### Calculated change in volume per atom and distance to the site's neighbours for point defects in crystals that contain antimony

Here are 7 point defects in crystals that contain antimony with their change in volume per atom and distance to the site's neighbours. These values come from PET-OMat-S calculations run in UPET.

| crystal | crystal structure | defect | change in volume (%) | mean distance to neighbours (Å) |
|---|---|---|---|---|
| Al6InSb7 | R3m | Ga-doped, cell of 56 atoms | -0.740 | 2.6775 |
| Sc2Ni2BiSb | R3m | 14.3% Se | -0.547 | 2.6375 |
| In7SbAs6 | R3m | 14.3% Hg | -0.240 | 2.6911 |
| Ga2SbP | P3m1 | Si-doped, cell of 36 atoms | -0.034 | 2.4503 |
| Na2Mg2SbAs | Pmma | Te-doped, cell of 24 atoms | 1.067 | 3.2308 |
| GaSb | zinc blende | Na-doped, cell of 32 atoms | 1.639 | 2.8766 |
| K2TaSbO6 | P4/mmm | 16.7% N | 2.405 | 2.0461 |

The largest distance to the site's neighbours in the table belongs to Te-doped Na2Mg2SbAs (3.2308 Å). The smallest belongs to K2TaSbO6 with 16.7% N (2.0461 Å). For these crystals, knowing the change in volume per atom doesn't tell you much about the distance to the site's neighbours.